Overview of c-axis Drude plasma energy, volume per atom and c-axis product of resistivity and mean free path in crystals of space group P6_3/mmc

Values of c-axis Drude plasma energy, volume per atom and c-axis product of resistivity and mean free path were calculated for 9 crystals of space group P6_3/mmc using PBEsol in the unnamed plane-wave code and are tabulated here.

<table>
<tr><th>crystal</th><th>c-axis Drude plasma energy (eV)</th><th>volume per atom (Å³)</th><th>c-axis product of resistivity and mean free path (×10⁻¹⁶ Ω m²)</th></tr>
<tr><td>LiGaAs</td><td>7.453</td><td>16.9</td><td>10.29</td></tr>
<tr><td>CdCuSi</td><td>9.383</td><td>16.4</td><td>6.27</td></tr>
<tr><td>LiAuGe</td><td>7.855</td><td>16.3</td><td>9.15</td></tr>
<tr><td>Rh</td><td>8.406</td><td>13.5</td><td>3.44</td></tr>
<tr><td>LaSiGe</td><td>4.807</td><td>22.1</td><td>12.42</td></tr>
<tr><td>OsB2</td><td>4.879</td><td>8.9</td><td>10.59</td></tr>
<tr><td>LiAlGa</td><td>9.694</td><td>16.6</td><td>6.25</td></tr>
<tr><td>Ga2Re</td><td>3.292</td><td>15.8</td><td>20.22</td></tr>
<tr><td>Al2Re</td><td>2.471</td><td>16.1</td><td>32.10</td></tr>
</table>

The c-axis Drude plasma energy and the volume per atom show no clear relation in this table. With c-axis Drude plasma energy values of 4.807 eV and 4.879 eV, LaSiGe and OsB2 are close in c-axis Drude plasma energy. Their volume per atom values, 22.1 Å³ and 8.9 Å³, are not. At 22.1 Å³, the volume per atom of LaSiGe is the largest in the set. The volume per atom of OsB2, 8.9 Å³, is the smallest.